### Table of formation energy and volume per atom for crystals that contain germanium

This entry collects formation energy and volume per atom for 9 crystals that contain germanium. The values come from PET-OMat-S calculations carried out in UPET 0.3.1.

| crystal | formation energy (eV/atom) | volume per atom (Å³) |
|---|---|---|
| Mn8Co4Si3Ge (P-43m) | -0.353 | 11.33 |
| HfGe2N4 (R3m) | -0.418 | 11.51 |
| Si4GeSnN8 (Pm) | -0.670 | 11.89 |
| Ni2Ir2SiGe (P4mm) | -0.325 | 13.07 |
| Si2Ge3C3 (R3m) | 0.437 | 14.00 |
| NiPtGe2 (Pmc2_1) | -0.376 | 15.23 |
| Ge4Sn3S7 (C2/m) | -0.289 | 22.28 |
| Ge2Sn3Pb (Imm2) | 0.104 | 33.28 |
| GeSnPb12 (R3m) | 0.278 | 41.49 |

Where the volume per atom is larger, the formation energy is usually higher too, although the relation is not strict. Compare Si4GeSnN8 and Mn8Co4Si3Ge: the volume per atom is larger for Si4GeSnN8 (11.89 Å³ as opposed to 11.33 Å³), yet the formation energy of Si4GeSnN8 is lower, at -0.670 eV/atom against -0.353 eV/atom.

NiPtGe2 and Ni2Ir2SiGe also run against the trend: NiPtGe2 has the larger volume per atom (15.23 Å³ against 13.07 Å³), yet its formation energy of -0.376 eV/atom is lower than that of Ni2Ir2SiGe (-0.325 eV/atom). The 4 crystals that contain tin have a mean volume per atom of 27.23 Å³. For the remainder the mean is 13.03 Å³.